The table lists the lattice parameter a and band gap of 9 crystals of space group P-3m1 that contain arsenic, calculated with PBE in Quantum ESPRESSO.

```
crystal,a (Å),band gap (eV)
CoNiAs2,3.62,0.0
Al2GaAs3,3.78,0.0
SbAs2Te2S,3.83,0.0
AlIn2As3,3.97,0.0
CaZn2As2,4.19,0.4
CaMg2As2,4.38,1.3
SrMg2As2,4.44,1.4
CaCd2As2,4.45,0.2
BaMg2As2,4.52,1.1
```

In most cases, a crystal whose band gap is larger also has a larger lattice parameter a. CaMg2As2 and CaCd2As2 run against this tendency. CaMg2As2 has the larger band gap, 1.3 eV against 0.2 eV, but its lattice parameter a, 4.38 Å, is smaller than the 4.45 Å of CaCd2As2. Averaged over the 3 crystals that contain magnesium, the lattice parameter a is 4.45 Å. Averaged over the others, it is 3.97 Å.